Exercise: comparing minimum optical phonon frequency and maximum zone-centre phonon frequency without LO shift across crystals that contain selenium

For this exercise, 12 crystals that contain selenium were calculated with PBEsol in the unnamed code, and the table gives their minimum optical phonon frequency and maximum zone-centre phonon frequency without LO shift.

| crystal | structure | min. optical phonon at Γ (cm⁻¹) | max. phonon at Γ, no LO shift (cm⁻¹) |
|---|---|---|---|
| ZrSeO | P2_13 | 131 | 528 |
| LiGaSiSe4 | I-4 | 64 | 425 |
| Mg2GeSnSe6 | R3 | 64 | 257 |
| HfSe2 | Pca2_1 | 52 | 235 |
| ZrZnCu2Se4 | I-42m | 45 | 262 |
| LiTa2AgSe6 | R3 | 43 | 298 |
| GeSeO | P2_13 | 41 | 414 |
| Cd6TeSeS4 | P3m1 | 20 | 289 |
| Hg6SeS5 | P-4m2 | 18 | 266 |
| Mg2ZnCdSe4 | P4/mmm | -35 | 212 |
| InSe | I4/mcm | -43 | 229 |
| GeSb2Te3Se | Imm2 | -81 | 195 |

On the whole, a higher maximum zone-centre phonon frequency without LO shift goes with a higher minimum optical phonon frequency in this table. Not every pair follows this. Although GeSeO has a higher maximum zone-centre phonon frequency without LO shift than Mg2GeSnSe6 (414 cm⁻¹ against 257 cm⁻¹), its minimum optical phonon frequency is lower (41 cm⁻¹ against 64 cm⁻¹). The highest minimum optical phonon frequency in the table is that of ZrSeO, at 131 cm⁻¹. At the other end stands GeSb2Te3Se, with -81 cm⁻¹. Look at the phonon frequencies listed in the table. Any value printed with a minus sign is really an imaginary frequency, and its presence means the structure is not stable in the form given.